The table below lists the refractive index at 193 nm and onset of strong absorption of 6 crystals with the cubic perovskite structure, calculated with r2SCAN (shifted to the DD-r2SCANH gap) in VASP. Note the mean atomic mass column: it comes straight from the formula rather than from the calculations.

```
crystal  mean atomic mass (u)  refractive index at 193 nm  onset of absorption above 10 per μm (eV)
RbCdF3                  50.97                       1.450                                      9.97
NaCdF3                  38.48                       1.359                                      9.90
CaTiO3                  27.19                       2.362                                      4.45
SrTiO3                  36.70                       2.007                                      4.28
CsCdF3                  60.46                       1.537                                      9.54
KCdF3                   41.70                       1.409                                     10.17
```

Crystals with a higher refractive index at 193 nm tend to have a lower onset of strong absorption, although the trend is not perfect. Compare RbCdF3 with NaCdF3: RbCdF3 has the higher refractive index at 193 nm (1.450 against 1.359) but the higher onset of strong absorption (9.97 eV against 9.90 eV). Of the crystals in the table, CaTiO3 has the highest refractive index at 193 nm (2.362) and NaCdF3 the lowest refractive index at 193 nm (1.359).